For 10 crystals that contain iron I have computed the density of states near the Fermi level and net spin moment per atom with rSCAN, using Quantum ESPRESSO 7.5. The results are collected in the table below. The crystal structures used here had previously been relaxed with PBEsol. The column of mean atomic masses stands apart from the others: its values follow from the composition alone.

```
crystal	DOS within 0.2 eV of the Fermi level (states/eV per atom)	mean atomic mass (u)	net moment per atom (μB)
FeP (Pnma)	0.1	43	0.00
La2MnFeO6 (R-3)	0.2	48	0.10
Fe2PdPt (Pmmm)	0.6	103	1.80
FePd (CsCl type)	1.1	81	1.84
FePt (CsCl type)	1.1	125	1.86
FeO (rock salt)	0.5	36	2.00
MnFe3 (P4/mmm)	0.9	56	2.18
Fe6NiPt (P4/mmm)	0.6	74	2.34
FeCo (CsCl type)	0.3	57	2.43
Mn2FeNi (P4/mmm)	0.6	56	2.60
```

Looking down the table, I see that the crystals with a higher density of states near the Fermi level mostly show a higher mean atomic mass too. A counterexample: FeO (density of states near the Fermi level 0.5 states/eV per atom, mean atomic mass 36 u) and La2MnFeO6 (density of states near the Fermi level 0.2 states/eV per atom, mean atomic mass 48 u). The density of states near the Fermi level of FeO is higher, yet its mean atomic mass is lower. MnFe3 and Fe2PdPt also run against the tendency: the density of states near the Fermi level is 0.9 states/eV per atom for MnFe3 and 0.6 states/eV per atom for Fe2PdPt, yet the mean atomic mass is 56 u for MnFe3 and 103 u for Fe2PdPt, so the mean atomic mass of MnFe3 is lower.